# Worked example: density and formation energy of crystals that contain lead

The table below lists the density and formation energy of 12 crystals that contain lead, all calculated with MACE-MPA-0 in MACE.

```
crystal	structure	density (g/cm³)	formation energy (eV/atom)
SnPb3TeSe3	Cm	7.25	-0.488
K2Ge2Pb2O7	P-3	5.08	-1.758
Ge2Sn5Pb3	R3m	6.42	0.172
BaGe2PbO6	Fm-3m	7.90	-1.827
Ba3Zr2PbO9	P-3m1	6.65	-2.869
BaIrPbO4	I4mm	9.28	-1.496
Sr4TiNb2PbO12	P4/mmm	5.62	-2.739
V4Ni4Si3Pb	P-43m	6.84	-0.132
Ta2Pb2O7	Fd-3m	9.36	-2.428
Ge3PbTe4	Cmmm	6.64	-0.154
Sn2Pb3S5	R-3m	6.43	-0.485
K2PbO2	Immm	4.50	-1.144
```

- The density ranges from 4.50 g/cm³ for K2PbO2 to 9.36 g/cm³ for Ta2Pb2O7.
- The formation energy does not follow the density in any recognisable way in this set.
- Among the crystals that contain barium, 3 in number, the density averages 7.94 g/cm³. The other crystals average 6.46 g/cm³.